Table of volume per atom, density and band gap for crystals that contain strontium

The volume per atom, density and band gap shown here for 13 crystals that contain strontium come from SG4 calculations run in VASP 6.6.1. Mean atomic masses in the table follow from the formulas and are not results of the calculations.

| crystal | volume per atom (Å³) | mean atomic mass (u) | density (g/cm³) | band gap (eV) |
|---|---|---|---|---|
| SrSiO3 (cubic perovskite) | 9.76 | 32.74 | 5.6 | 2.9 |
| SrGeO3 (cubic perovskite) | 11.03 | 41.65 | 6.3 | 0.2 |
| SrAs2O6 (P-31m) | 12.59 | 37.05 | 4.9 | 3.6 |
| SrZn2N2 (P-3m1) | 13.24 | 49.28 | 6.2 | 0.5 |
| SrSnO3 (cubic perovskite) | 13.43 | 50.87 | 6.3 | 1.3 |
| SrBiAsO6 (P312) | 14.33 | 51.95 | 6.0 | 1.7 |
| SrBi2O6 (P-31m) | 16.10 | 66.84 | 6.9 | 1.3 |
| SrNi2Ge2 (I4/mmm) | 17.30 | 70.05 | 6.7 | 0.0 |
| SrCu2Ge2 (I4/mmm) | 18.01 | 71.99 | 6.6 | 0.0 |
| SrPd2Ge2 (I4/mmm) | 19.39 | 89.14 | 7.6 | 0.0 |
| SrAg2Ge2 (I4/mmm) | 20.81 | 89.72 | 7.2 | 0.0 |
| SrZn2As2 (P-3m1) | 21.82 | 73.64 | 5.6 | 0.3 |
| BaSrTe2 (R-3m) | 38.83 | 120.04 | 5.1 | 1.4 |

As a rule, a higher mean atomic mass goes with a larger volume per atom in this table, though not in every case. Compared with SrAs2O6, SrGeO3 has the higher mean atomic mass (41.65 u against 37.05 u), yet its volume per atom, at 11.03 Å³ against 12.59 Å³, is smaller. Down the group, with all else equal, the volume per atom rises step by step: SrSiO3 9.76 Å³, SrGeO3 11.03 Å³, SrSnO3 13.43 Å³.